Each row holds one of 8 crystals of space group P31m that contain nitrogen, with its shear modulus, effective hole mass and lattice parameter a as calculated by PBE in VASP.

\begin{tabular}{lrrr}
\hline
crystal & shear modulus (GPa) & hole mass (mₑ) & a (Å) \\
\hline
AlGa2In3N6 & 71 & 0.221 & 5.850 \\
Ga6P5N & 55 & 0.246 & 6.525 \\
Al2GaIn3N6 & 73 & 0.317 & 5.815 \\
Al2In3BN6 & 73 & 0.359 & 5.624 \\
Ga6PN5 & 88 & 0.368 & 5.769 \\
B6AsP2N3 & 163 & 0.385 & 5.081 \\
Al2GaB3P3N3 & 116 & 0.412 & 5.515 \\
AlGa2B3P3N3 & 117 & 0.416 & 5.535 \\
\hline
\end{tabular}

B6AsP2N3 shows the smallest lattice parameter a (5.081 Å), while Ga6P5N shows the largest (6.525 Å). A higher shear modulus generally goes with a smaller lattice parameter a in this table. Ga6PN5 breaks the pattern relative to Al2In3BN6. Its shear modulus is higher (88 GPa against 73 GPa), while its lattice parameter a is larger (5.769 Å against 5.624 Å).